### Calculated net spin moments per atom for crystals of four elements

We calculated net spin moments per atom for 10 crystals of four elements with LDA, using CP2K. The table gives the results. The crystal structures were relaxed beforehand with PBE. Mean atomic masses follow from the chemical formulas and are not results of the calculations.

| crystal | structure | mean atomic mass (u) | net moment per atom (μB) |
|---|---|---|---|
| CrAlCoSb | P2_1 | 65 | 0.00 |
| CsRbFe4As4 | Cmmm | 74 | 0.33 |
| Ca3VBiO7 | I4mm | 41 | 0.06 |
| GaFeNi2N | P4/mmm | 51 | 0.41 |
| CaV4CuO12 | P-1 | 28 | 0.00 |
| CrAlFeSb | P2_1 | 64 | 0.00 |
| AlNi2SbO6 | R3 | 36 | 0.00 |
| TiFeBi2O6 | Amm2 | 62 | 0.40 |
| Sc2Ni2N3Cl3 | P-6m2 | 36 | 0.23 |
| AlNi12SiGe2 | I4/mmm | 57 | 0.00 |

Of the crystals listed, 4 contain aluminium. Their mean net spin moment per atom is 0.00 μB, compared with 0.24 μB for the others. The mean atomic mass varies without clear regard to the net spin moment per atom.